The densities of states near the Fermi level of 13 crystals of three elements were calculated with PBE in FLEUR MaX-R8.1, and the results are collected in the following table. Before these calculations, the structures were relaxed with PBEsol, a different method. The mean atomic mass is fixed by the formula, so it is not among the calculated results.

```
crystal    structure  DOS within 0.2 eV of the Fermi level (states/eV per atom)  mean atomic mass (u)
DyFeNi4        P-6m2                                                      1.613                 75.52
Co2AgSn         Pmm2                                                      1.297                 86.11
Co2NiAg         P3m1                                                      1.029                 71.11
Cr3Fe3Ge2       Amm2                                                      0.875                 58.60
Fe2Co3Pd3      P-4m2                                                      0.712                 75.97
MnCoB2        P2_1/m                                                      0.632                 33.87
Ir2RuW          Pmm2                                                      0.585                167.34
Hf2Ga3Au3       Amm2                                                      0.511                144.63
CuPd2Sn       P2_1/m                                                      0.349                 98.77
ZnCd2Pt       P4/mmm                                                      0.341                121.32
HfMoN2          Pmmn                                                      0.158                 75.61
WMoSi4          C2/m                                                      0.084                 65.36
HfSnS4          Cmmm                                                      0.062                 70.91
```

If we compare the density of states near the Fermi level with the mean atomic mass, no clear pattern emerges from these crystals. For the 3 crystals that contain iron, the density of states near the Fermi level averages 1.067 states/eV per atom, whereas the remaining crystals have a mean of 0.505 states/eV per atom. The density of states near the Fermi level is highest for DyFeNi4, at 1.613 states/eV per atom, and lowest for HfSnS4, at 0.062 states/eV per atom.